**Crystals of two elements: Fermi velocity and density of states near the Fermi level**

Calculated with AM05 in Elk, the Fermi velocity and density of states near the Fermi level of 11 crystals of two elements are collected in the table below. The crystal structures had been relaxed with r2SCAN before these calculations. Unlike the other columns, the mean atomic mass comes from the formula rather than from the calculations.

| crystal | mean Fermi velocity (×10⁵ m/s) | mean atomic mass (u) | DOS within 0.2 eV of the Fermi level (states/eV per atom) |
|---|---|---|---|
| AlAu (Cmmm) | 12.925 | 112 | 0.22 |
| TaC (rock salt) | 9.700 | 96 | 0.31 |
| LaTe (rock salt) | 5.952 | 133 | 0.75 |
| SnTe (NiAs type) | 5.848 | 123 | 0.18 |
| CaGa2 (P6/mmm) | 5.655 | 60 | 0.48 |
| NbAl (Cmmm) | 5.432 | 60 | 0.46 |
| SrGa2 (P6/mmm) | 5.394 | 76 | 0.44 |
| NbS (NiAs type) | 5.263 | 62 | 0.69 |
| NiB (Cmcm) | 4.431 | 35 | 0.29 |
| ScCd (CsCl type) | 3.122 | 79 | 1.11 |
| CdO (rock salt) | 2.230 | 64 | 0.25 |

At 1.11 states/eV per atom, the density of states near the Fermi level of ScCd is the highest in the set. That of SnTe, 0.18 states/eV per atom, is the lowest. The density of states near the Fermi level gives no clear indication of the Fermi velocity here.